A survey of band gaps in crystals of four elements

Calculations with PBE+U in SIESTA 5.4.2 supplied the band gaps for the 16 crystals of four elements listed here. The crystal structures used here had previously been relaxed with PBE. No calculation was needed for the mean atomic mass, which is fixed by the composition of each crystal.

| crystal | mean atomic mass (u) | band gap (eV) |
|---|---|---|
| MgTi2MnO6 (R3) | 27 | 2.57 |
| MgTi2ZnO6 (R3) | 28 | 3.65 |
| LiMnAsO4 (Pnma) | 29 | 1.74 |
| Ca2LaFeO6 (R-3) | 37 | 0.77 |
| LaYAl2O6 (Imm2) | 38 | 4.17 |
| Sr4ZrTi3O12 (Im-3m) | 39 | 2.30 |
| SrTi2SnO6 (I-42m) | 40 | 1.64 |
| ZrHfTi2O8 (Pm) | 41 | 3.56 |
| BaSrTi2O6 (Pm) | 42 | 2.64 |
| Sr2CaZr2O7 (I4mm) | 42 | 3.05 |
| Sr2TiSnO6 (Pmm2) | 44 | 2.15 |
| AlInCu2S4 (P-3m1) | 50 | 1.41 |
| HfSiN2O (P2_1) | 50 | 3.52 |
| La2NiSnO6 (P2_1/c) | 55 | 2.99 |
| SrSn2PbO6 (P4/mmm) | 63 | 0.75 |
| La2TiPbO6 (R-3) | 63 | 2.33 |

The spread in band gap is bounded by SrSn2PbO6, at 0.75 eV, and LaYAl2O6, at 4.17 eV. The mean atomic mass does not appear to follow the band gap in any recognisable way here.

Not every crystal in this list is known to be obtainable, and calculations of this sort cannot decide the question. A few exist only on paper.